Antimony-doped crystals that contain oxygen: computed distance to the site's neighbours and change in volume per atom

Below you will find distance to the site's neighbours and change in volume per atom of 9 antimony-doped crystals that contain oxygen. The numbers come from PET-OMat-S calculations run in UPET.

| crystal | crystal structure | defect | mean distance to neighbours (Å) | change in volume (%) |
|---|---|---|---|---|
| Cd2SnO4 | Imma | Sb-doped, cell of 28 atoms | 2.196 | 1.95 |
| MgZn3Cd2O6 | R3 | Sb-doped, cell of 24 atoms | 2.123 | 0.91 |
| Mg2SiSnO6 | R3 | Sb-doped, cell of 40 atoms | 2.021 | 3.39 |
| Zn2GeSnO6 | R3 | Sb-doped, cell of 40 atoms | 2.018 | 2.31 |
| TiSnO4 | I-4m2 | Sb-doped, cell of 30 atoms | 2.011 | -0.08 |
| TiCrO4 | Cmmm | Sb-doped, cell of 24 atoms | 2.005 | 2.66 |
| BaSr2Ti3O9 | P-3m1 | Sb-doped, cell of 45 atoms | 2.004 | 1.53 |
| TiSiO4 | F-43m | Sb-doped, cell of 24 atoms | 1.993 | -3.93 |
| LiInSi2O6 | C2/c | Sb-doped, cell of 40 atoms | 1.984 | 2.64 |

There is no obvious pattern connecting change in volume per atom with distance to the site's neighbours in the table.